### Crystals of three elements: linear thermal expansion coefficient at 300 K, Poisson's ratio and longitudinal speed of sound

The following values of linear thermal expansion coefficient at 300 K, Poisson's ratio and longitudinal speed of sound were calculated for 13 crystals of three elements with PET-OMAD-S, using UPET 0.3.1.

```
crystal,structure,linear thermal expansion at 300 K (×10⁻⁶/K),Poisson's ratio,longitudinal speed of sound (km/s)
TiAl3N4,Pm-3m,10.9,0.163,11.171
HfTi2B6,R-3m,5.4,0.121,8.657
ZrCO4,I4_1/amd,4.6,0.270,8.627
InBN2,I-42d,3.7,0.270,7.564
Be4SeS3,P-43m,6.2,0.223,7.514
Zr3HfC4,Pm-3m,4.6,0.238,7.113
Y3ScS4,Pm-3m,10.5,0.311,5.845
AlNiCu,Imm2,12.9,0.337,5.668
Ti3RuOs2,P-3m1,7.2,0.283,5.570
HfNiSi,half-Heusler,7.2,0.275,5.351
LiScPd2,P4/mmm,13.8,0.317,4.700
YScCu2,Heusler,13.7,0.337,4.504
PdSbS,P2_13,9.9,0.331,4.471
```

The longitudinal speed of sound is mostly lower where the Poisson's ratio is higher, though not in every case. The tendency does not hold for AlNiCu and LiScPd2. Although AlNiCu has the higher Poisson's ratio, 0.337 compared with 0.317, its longitudinal speed of sound of 5.668 km/s is higher than the 4.700 km/s of LiScPd2.